**Crystals that contain potassium: formation energy and volume per atom**

The table below lists the formation energy and volume per atom of 17 crystals that contain potassium, calculated with PET-MAD-S 1.6 in UPET 0.3.1. From the formula alone follows the mean atomic mass, so this column is not a calculated result.

| crystal | structure | mean atomic mass (u) | formation energy (eV/atom) | volume per atom (Å³) |
|---|---|---|---|---|
| K2Na2Pb2P3N | Fmm2 | 64.55 | −0.027 | 28.613 |
| KHg2 | Imma | 146.76 | −0.295 | 31.686 |
| KNaAu4 | P6_3mc | 141.66 | −0.329 | 21.652 |
| KBeSb | P6_3/mmc | 56.62 | −0.371 | 27.785 |
| K2ZnCdBi2 | P-6m2 | 112.32 | −0.387 | 34.696 |
| K2NaAu3Sb2 | R-3m | 116.95 | −0.456 | 29.364 |
| K8SbP5 | Amm2 | 42.10 | −0.515 | 31.425 |
| K4AgAuP2 | Cm | 65.40 | −0.537 | 27.834 |
| K2HgSnTe2S2 | Fmm2 | 89.60 | −0.691 | 37.474 |
| K4Se5S | Cm | 58.33 | −0.960 | 30.800 |
| K5AgS3 | P-62m | 44.39 | −1.010 | 32.691 |
| K2GeSnCl6 | Pm | 48.22 | −1.553 | 30.366 |
| K2SnCl6 | Fm-3m | 45.51 | −1.727 | 27.793 |
| K2PbClF6 | Fm-3m | 43.48 | −2.069 | 21.204 |
| K2PdF4 | I4/mmm | 37.23 | −2.327 | 17.073 |
| KBiF6 | P4_2/mcm | 45.26 | −2.398 | 17.500 |
| K2PtF6 | P-3m1 | 43.03 | −2.407 | 14.614 |

There is a tendency for the mean atomic mass to be higher where the formation energy is higher. Compared with K2GeSnCl6, K8SbP5 has the higher formation energy (−0.515 eV/atom against −1.553 eV/atom), but its mean atomic mass, 42.10 u, is lower than the 48.22 u of K2GeSnCl6.

K2Na2Pb2P3N and K2NaAu3Sb2 also depart from the tendency. The formation energy of K2Na2Pb2P3N is higher (−0.027 eV/atom versus −0.456 eV/atom), but its mean atomic mass of 64.55 u is lower than the 116.95 u of K2NaAu3Sb2. The formation energy ranges from −2.407 eV/atom for K2PtF6 to −0.027 eV/atom for K2Na2Pb2P3N. A mean formation energy of −2.300 eV/atom holds for the 4 crystals that contain fluorine, against −0.681 eV/atom for all others.